Calculated maximum gap near the Fermi level and maximum atomic spin moment of gallium-doped crystals

Listed below are 17 gallium-doped crystals with their maximum gap near the Fermi level and maximum atomic spin moment. All values were computed with r2SCAN using VASP 6.6.1. Crystal structures were relaxed beforehand with PBEsol.

```
crystal     crystal structure                                                               defect  max. gap near the Fermi level (eV)  max. spin moment of an atom (μB)
GeSn3O8                    P2                                           Ga-doped, cell of 24 atoms                                2.03                               0.2
Mg2TiGeO6                  R3                                           Ga-doped, cell of 40 atoms                                3.79                               0.1
MgGeN2                   P3m1                                           Ga-doped, cell of 36 atoms                                0.72                               0.3
MgSiN2                 Pna2_1                                           Ga-doped, cell of 32 atoms                                4.38                               0.1
HfSiO4                  F-43m                                           Ga-doped, cell of 24 atoms                                5.15                               0.1
ZrO2                 P4_2/nmc                                           Ga-doped, cell of 24 atoms                                4.46                               0.1
Sr3HfTi2O9               Cmmm                                           Ga-doped, cell of 30 atoms                                2.98                               0.1
SiO2                 P4_12_12                                           Ga-doped, cell of 24 atoms                                5.76                               0.1
MnCO3                    R-3c                                           Ga-doped, cell of 40 atoms                                1.34                               4.6
MgZnTe2                 P-4m2                                           Ga-doped, cell of 32 atoms                                1.39                               0.2
Zr3SiO8                 P-43m                                           Ga-doped, cell of 48 atoms                                4.51                               0.0
Ta2NiO6              P4_2/mnm                                           Ga-doped, cell of 36 atoms                                1.76                               1.5
PbF2                     Immm  Ga-doped, +1.6% biaxial strain in the (110) plane, cell of 24 atoms                                2.34                               0.4
Mg2SiGeN4                  Pc                                           Ga-doped, cell of 32 atoms                                3.70                               0.2
GeNi2O4                spinel                                           Ga-doped, cell of 28 atoms                                1.72                               1.6
SiGe5N8                 F-43m                                           Ga-doped, cell of 28 atoms                                2.44                               0.1
GeC3O8                     C2                                           Ga-doped, cell of 24 atoms                                4.87                               0.2
```

Crystals with a larger maximum atomic spin moment tend to have a smaller maximum gap near the Fermi level. An exception is Ga-doped GeC3O8: its maximum atomic spin moment is larger than that of Ga-doped Sr3HfTi2O9 (0.2 μB against 0.1 μB), yet its maximum gap near the Fermi level is larger (4.87 eV against 2.98 eV).

Ga-doped PbF2 and Ga-doped MgZnTe2 also depart from the tendency. Ga-doped PbF2 has the larger maximum atomic spin moment (0.4 μB against 0.2 μB), but its maximum gap near the Fermi level, 2.34 eV, is larger than that of Ga-doped MgZnTe2, 1.39 eV. Crystals that contain silicon (6 in the table) average 4.32 eV in maximum gap near the Fermi level, against 2.49 eV for the others. Ga-doped SiO2 has the largest maximum gap near the Fermi level in the table, 5.76 eV. The smallest is that of Ga-doped MgGeN2, 0.72 eV.